Crystals of space group P3m1: calculated minimum direct gaps

The minimum direct gaps reported here for 14 crystals of space group P3m1 are calculated values. I obtained them with LDA, as implemented in GPAW 26.7.0, and list them in the table. All calculations start from structures that I relaxed previously with r2SCAN+rVV10. I obtained the mean atomic mass from the chemical formula alone, not from the calculations.

```
crystal     mean atomic mass (u)  minimum direct gap (eV)
Al3B5P2N6                   17.6                    0.186
MgZrGe2O5                   37.9                    1.166
Mo2TeS3                     69.3                    0.884
MgPbS2                      73.9                    1.478
ScGe2SbSe5                  78.5                    0.667
ScGeBi3S7                   80.7                    0.854
Mo2Te2SeS                   93.0                    0.947
GaGeBi3Se7                 110.2                    0.445
InGeBi3Se7                 113.9                    0.514
HgPbS2                     118.0                    0.801
W2TeSe3                    122.0                    1.083
PbBr2                      122.3                    2.266
GeBiSb3Te7                 128.3                    0.278
ScGeBi3Te7                 136.5                    0.742
```

In this table I find no clear relation between the minimum direct gap and the mean atomic mass. Of the crystals in the table, PbBr2 has the largest minimum direct gap, 2.266 eV, and Al3B5P2N6 has the smallest, 0.186 eV.